### Calculated mean nearest-neighbour distance and density of crystals of three elements

This table collects calculated mean nearest-neighbour distance and density for 12 crystals of three elements, obtained with PBEsol in the unnamed code. Values of mean atomic mass follow from each formula and are not outputs of the calculations.

| crystal | structure | mean atomic mass (u) | mean nearest-neighbour distance (Å) | density (g/cm³) |
|---|---|---|---|---|
| In2AuSb2 | Aea2 | 134.0 | 2.850 | 9.0 |
| Pb2TeSe | Pmc2_1 | 155.2 | 3.030 | 8.2 |
| SnPbSe2 | R-3m | 121.0 | 2.996 | 7.3 |
| CrMoP2 | P-3m1 | 52.5 | 2.342 | 6.7 |
| ZnCd2Te3 | Cmc2_1 | 112.2 | 2.688 | 5.8 |
| Li2AgSb | F-43m | 60.9 | 2.834 | 5.8 |
| Si4PbC5 | R3m | 38.0 | 1.903 | 5.4 |
| Ga3PN2 | Cmc2_1 | 44.7 | 2.029 | 5.4 |
| Na2SnO3 | C2/c | 35.4 | 2.178 | 4.9 |
| Sc3AlN4 | Amm2 | 27.2 | 1.992 | 3.3 |
| CaCO3 | R-3c | 20.0 | 1.502 | 2.7 |
| K5AgS3 | P-62m | 44.4 | 2.852 | 2.3 |

The largest mean nearest-neighbour distance in the table belongs to Pb2TeSe (3.030 Å), the smallest to CaCO3 (1.502 Å). The mean nearest-neighbour distance generally follows the mean atomic mass: a higher mean atomic mass mostly comes with a larger mean nearest-neighbour distance. ZnCd2Te3 has a higher mean atomic mass than K5AgS3 (112.2 u against 44.4 u), yet its mean nearest-neighbour distance is smaller: 2.688 Å against 2.852 Å. The mean nearest-neighbour distance of Ga3PN2 is 2.029 Å and that of K5AgS3 is 2.852 Å, although their mean atomic mass is nearly the same: 44.7 u against 44.4 u.